For 13 films that contain manganese I computed the density of states near the Fermi level and net spin moment per atom with PBE in SIESTA. The table gives the results. All structures come from an earlier relaxation with PBEsol.

\begin{tabular}{lrrrr}
\hline
crystal & crystal structure & film & DOS within 0.2 eV of the Fermi level (states/eV per atom) & net moment per atom (μB) \\
\hline
BaMn2P2(101) & – & 11 Å, P at the surface & 0.66 & 0.766 \\
MnCoNiPt(110) & Pmm2 & 6.4 Å & 1.04 & 1.652 \\
Mn2ZnNi(110) & P4/mmm & 4.1 Å & 0.67 & 2.062 \\
Mn2SiGe(100) & P2\_1 & 13.7 Å & 0.64 & 0.729 \\
Mn2AuIr(110) & P4/mmm & 5.9 Å & 0.94 & 2.094 \\
MnCoSi(001) & Pnma & 10.2 Å & 0.77 & 1.214 \\
CaMnBi2(100) & P4/nmm & 4.5 Å & 0.47 & 1.002 \\
LaMn2Ge2(101) & I4/mmm & 7.5 Å & 0.74 & 1.002 \\
CaMn2Ge2(100) & I4/mmm & 5.9 Å & 0.67 & 1.055 \\
MnAs(100) & Pnma & 5.4 Å & 0.66 & 1.455 \\
MnAlGe(001) & P4/nmm & 11.7 Å & 0.46 & 0.730 \\
MnFeCo(100) & Fmm2 & 5.5 Å & 1.33 & 2.198 \\
Mn3Ge(111) & Cu3Au type & 8.3 Å & 1.13 & 1.463 \\
\hline
\end{tabular}

The net spin moment per atom ranges from 0.729 μB for Mn2SiGe(100) to 2.198 μB for MnFeCo(100). As a tendency, I see a higher density of states near the Fermi level in the crystals whose net spin moment per atom is larger. An exception to this tendency: MnAs(100) has a net spin moment per atom of 1.455 μB, above the 1.002 μB of LaMn2Ge2(101), but its density of states near the Fermi level (0.66 states/eV per atom) is lower than that of LaMn2Ge2(101) (0.74 states/eV per atom). The net spin moment per atom hardly separates MnAs(100) (1.455 μB) from Mn3Ge(111) (1.463 μB), but the density of states near the Fermi level does, at 0.66 states/eV per atom and 1.13 states/eV per atom. The mean net spin moment per atom is 0.996 μB for the 5 crystals that contain germanium and 1.555 μB for the remaining ones.